**Calculated minimum direct gap and ionisation energy for films that contain tellurium**

The table below lists the minimum direct gap and ionisation energy of 8 films that contain tellurium, calculated with PBEsol in SIESTA.

| crystal | crystal structure | film | minimum direct gap (eV) | ionisation energy (eV) |
|---|---|---|---|---|
| MgZnTe2(110) | – | 11 Å, Te at the surface | 2.291 | 5.5 |
| CdTe(10-10) | wurtzite | 11.9 Å | 1.398 | 5.3 |
| Hg5Te3Se2(11-20) | R3m | 6.8 Å | 1.047 | 5.1 |
| Ge2TeS(010) | Cm | 8.0 Å | 0.803 | 4.8 |
| ZnSnTeC(11-20) | R3m | 7.6 Å | 0.681 | 4.7 |
| SnPb2Te2Se(10-10) | P-3m1 | 7.7 Å | 0.667 | 4.7 |
| Ge3SnTe4(010) | Cm | 10.6 Å | 0.591 | 4.6 |
| Sn2TeS(010) | Cm | 8.5 Å | 0.751 | 4.5 |

The minimum direct gap ranged from 0.591 eV for Ge3SnTe4(010) to 2.291 eV for MgZnTe2(110). In most cases, the crystals with the larger minimum direct gap also showed the higher ionisation energy. The trend did not hold for Sn2TeS(010) compared with SnPb2Te2Se(10-10). Although Sn2TeS(010) had the larger minimum direct gap (0.751 eV versus 0.667 eV), its ionisation energy (4.5 eV) was lower than that of SnPb2Te2Se(10-10) (4.7 eV). The 4 crystals that contain tin had a mean minimum direct gap of 0.672 eV, the others one of 1.385 eV.